For 19 crystals that contain selenium the maximum zone-centre phonon frequency without LO shift, effective electron mass, shear modulus and elastic constant C11 were computed with PBEsol, using the unnamed code, and the results are listed below.

| crystal | max. phonon at Γ, no LO shift (cm⁻¹) | electron mass (mₑ) | shear modulus (GPa) | C11 (GPa) |
|---|---|---|---|---|
| Zn2SeS (P-4m2) | 285.27 | 0.1 | 31.5 | 122.2 |
| Zn6Se5S (P3m1) | 317.16 | 0.1 | 28.9 | 107.2 |
| GaAgSiSe4 (I-4) | 414.13 | 0.2 | 17.7 | 54.8 |
| LaAg2BiSe2O2 (P4mm) | 412.56 | 0.2 | 31.7 | 143.3 |
| Al3CuP2Se2 (P-4m2) | 444.64 | 0.4 | 35.7 | 138.8 |
| Mg2TeSe (P-6m2) | 337.73 | 0.3 | 26.5 | 93.4 |
| Mg2GaCuSe4 (I-42m) | 301.67 | 0.1 | 19.8 | 72.1 |
| MgHfSe3 (R-3) | 238.71 | 0.8 | 28.7 | 103.3 |
| Al2CuAsSe2 (I-4m2) | 396.11 | 0.1 | 31.7 | 126.2 |
| Sn2SeS3 (R-3m) | 307.27 | 0.4 | 25.5 | 74.7 |
| MgCd3Se2S2 (P3m1) | 346.18 | 0.1 | 16.2 | 77.8 |
| Be3CdSeS3 (R3m) | 617.06 | 0.4 | 40.8 | 132.3 |
| ZnSe (R3m) | 239.41 | 0.1 | 28.4 | 105.8 |
| Mg2AlCuSe4 (I-42m) | 342.92 | 0.1 | 19.6 | 72.9 |
| Zn2TeSe (I-42d) | 213.33 | 0.1 | 26.3 | 79.3 |
| Mg2ZnCdSe4 (I-42m) | 289.11 | 0.1 | 17.5 | 66.8 |
| Mg2ZnCdSe4 (P3m1) | 314.33 | 0.1 | 16.2 | 74.0 |
| CaLa2Se4 (I-42d) | 184.14 | 0.5 | 35.2 | 126.6 |
| Zn6Te3SeS2 (P31m) | 301.34 | 0.1 | 26.4 | 95.1 |

In most cases, a crystal whose shear modulus is higher also has an elastic constant C11 that is higher. The trend does not hold everywhere. Mg2GaCuSe4 has a higher shear modulus than MgCd3Se2S2 (19.8 GPa vs. 16.2 GPa), and still its elastic constant C11 (72.1 GPa) is lower than that of MgCd3Se2S2 (77.8 GPa).